Calculations with RPBE+D4 in the unnamed code were performed for 7 crystals of two elements, and the resulting volume per atom and density are collected in the table below.

| crystal | volume per atom (Å³) | density (g/cm³) |
|---|---|---|
| CoO (R-3m) | 9.47 | 6.6 |
| HfO2 (Pnma) | 10.05 | 11.6 |
| WC (WC type) | 10.27 | 15.8 |
| Ta2N (CdI2 type) | 13.40 | 15.5 |
| Nb2N (P-3m1) | 13.55 | 8.2 |
| TaAs (I4_1md) | 17.15 | 12.4 |
| ZnS (P6_3mc) | 19.27 | 4.2 |

No clear relation between the density and the volume per atom is seen in this table. The density follows from two quantities, the mean atomic mass and the volume per atom. Their quotient, taken with u and Å³ and multiplied by 1.6605, is the density in g/cm³.